Here we collect the electron affinity, ionisation energy and minimum direct gap of 10 films with (11-20) faces that contain chlorine. Every value was calculated with HSE06@PBE, using GPAW. For the geometry, we relied on structures that had already been relaxed with r2SCAN.

```
crystal          crystal structure    film  electron affinity (eV)  ionisation energy (eV)  minimum direct gap (eV)
Cs3BrCl2(11-20)              P-3m1   9.9 Å                   1.121                     6.1                     5.00
Ba2PCl(11-20)                 R-3m   9.2 Å                   1.599                     3.4                     1.87
CaClF(11-20)              P6_3/mmc   5.9 Å                   1.375                     7.7                     6.35
Mg2PCl(11-20)                P-6m2  11.2 Å                   3.068                     5.4                     2.47
KClO3(11-20)                   R3m   8.6 Å                   0.809                     7.5                     7.02
CdHClO(11-20)               P6_3mc   5.5 Å                   4.070                     8.5                     4.53
CsGeCl3(11-20)                 R3m   7.7 Å                   2.292                     6.4                     4.12
YTeCl(11-20)                P6_3mc   8.5 Å                   3.013                     5.8                     2.94
Li2HCl(11-20)                 R-3m   8.3 Å                   1.425                     6.0                     4.58
CsClO3(11-20)                  R3m   6.3 Å                   0.816                     7.3                     6.79
```

The ionisation energy ranges from 3.4 eV for Ba2PCl(11-20) up to 8.5 eV for CdHClO(11-20). A larger minimum direct gap mostly goes with a higher ionisation energy here, although the trend is not strict. Not all crystals follow this pattern. The minimum direct gap is larger for CsClO3(11-20) (6.79 eV) than for CdHClO(11-20) (4.53 eV), whereas the ionisation energy of CsClO3(11-20) (7.3 eV) is lower than that of CdHClO(11-20) (8.5 eV). The 3 crystals that contain oxygen have a mean ionisation energy of 7.8 eV. The others average 5.8 eV.